# Comparing mean nearest-neighbour distance, Poisson's ratio and Debye temperature across crystals that contain aluminium

Below, the table shows the mean nearest-neighbour distance, Poisson's ratio and Debye temperature of 19 crystals that contain aluminium, as we calculate them with MACE-MPA-0 in MACE.

| crystal | structure | mean nearest-neighbour distance (Å) | Poisson's ratio | elastic Debye temperature (K) |
|---|---|---|---|---|
| Al2AsPO8 | I-4 | 1.644 | 0.148 | 383.82 |
| La2AlGa3Ni2 | Amm2 | 2.644 | 0.268 | 306.86 |
| AlInO3 | R3c | 1.947 | 0.269 | 590.33 |
| Sc2Al5InO12 | R3 | 1.919 | 0.270 | 737.42 |
| Al2Ga4Sb2AsP3 | Cm | 2.446 | 0.283 | 330.72 |
| TiAlBi2O6 | P4/mmm | 2.067 | 0.289 | 447.56 |
| Al3Ga2InSb6 | Pm | 2.694 | 0.292 | 235.80 |
| Al2GaIn3Sb6 | P31m | 2.727 | 0.296 | 211.46 |
| Mg3Al | Cu3Au type | 3.096 | 0.298 | 400.92 |
| BeAl2O4 | P2_1/m | 1.719 | 0.311 | 740.86 |
| Al3AsP2 | Cm | 2.391 | 0.311 | 442.41 |
| Al3InSe4 | Pm-3m | 2.803 | 0.314 | 256.13 |
| Al4CdCo | Pmma | 2.469 | 0.328 | 341.33 |
| ScAlIn2O6 | P4/mmm | 2.069 | 0.329 | 448.89 |
| AlCuRu2 | Pmm2 | 2.612 | 0.337 | 407.10 |
| Al2Ga3As2N3 | R3m | 2.084 | 0.348 | 339.72 |
| AlInAg2Te4 | P222_1 | 2.747 | 0.348 | 158.58 |
| TaAl2Ir | I-4m2 | 2.764 | 0.373 | 303.30 |
| Zn2Al7 | P-31m | 2.830 | 0.377 | 314.28 |

Of all the crystals here, Mg3Al shows the largest mean nearest-neighbour distance, at 3.096 Å, while Al2AsPO8 shows the smallest mean nearest-neighbour distance, at 1.644 Å. Crystals with a higher Debye temperature tend to have a smaller mean nearest-neighbour distance. The trend breaks for Mg3Al and La2AlGa3Ni2. Although the Debye temperature of Mg3Al is higher (400.92 K, compared with 306.86 K for La2AlGa3Ni2), the mean nearest-neighbour distance of Mg3Al is larger (3.096 Å, compared with 2.644 Å).